**A table of calculated minimum optical phonon frequency and mean nearest-neighbour distance for crystals of space group Amm2**

For 11 crystals of space group Amm2, the minimum optical phonon frequency and mean nearest-neighbour distance were computed at the MACE-MPA-0 level with MACE. The values are given in the table.

| crystal | min. optical phonon at Γ (cm⁻¹) | mean nearest-neighbour distance (Å) |
|---|---|---|
| TiWMoSi3 | 97 | 2.63 |
| WPbO5 | −97 | 1.96 |
| Al4As3P | 81 | 2.43 |
| CdCoB2 | 34 | 2.00 |
| ZrHfGe2O6 | −233 | 1.97 |
| Zr2VCoH6 | −44 | 1.79 |
| RuMoSi2Ge2 | 115 | 2.58 |
| Hf3NbN2 | 22 | 2.21 |
| Ga4P3N | 83 | 2.19 |
| SrZr2PbO6 | −49 | 2.15 |
| Hf2TlSbO6 | −53 | 2.12 |

Among these crystals, the minimum optical phonon frequency was highest for RuMoSi2Ge2, with 115 cm⁻¹, and lowest for ZrHfGe2O6, with −233 cm⁻¹. The data showed a general tendency for the mean nearest-neighbour distance to be larger where the minimum optical phonon frequency was higher. The tendency did not hold for CdCoB2 compared with SrZr2PbO6: with a higher minimum optical phonon frequency (34 cm⁻¹ against −49 cm⁻¹), CdCoB2 had a smaller mean nearest-neighbour distance, 2.00 Å against 2.15 Å. A further exception was found for Zr2VCoH6 and ZrHfGe2O6: Zr2VCoH6 had the higher minimum optical phonon frequency (−44 cm⁻¹ against −233 cm⁻¹), yet its mean nearest-neighbour distance of 1.79 Å was smaller than the 1.97 Å of ZrHfGe2O6. For the 4 crystals that contain oxygen, the mean minimum optical phonon frequency came to −108 cm⁻¹. For the remaining crystals it came to 55 cm⁻¹.

In the phonon table, negative frequencies denoted imaginary modes, which indicated that the structure was not stable in this form.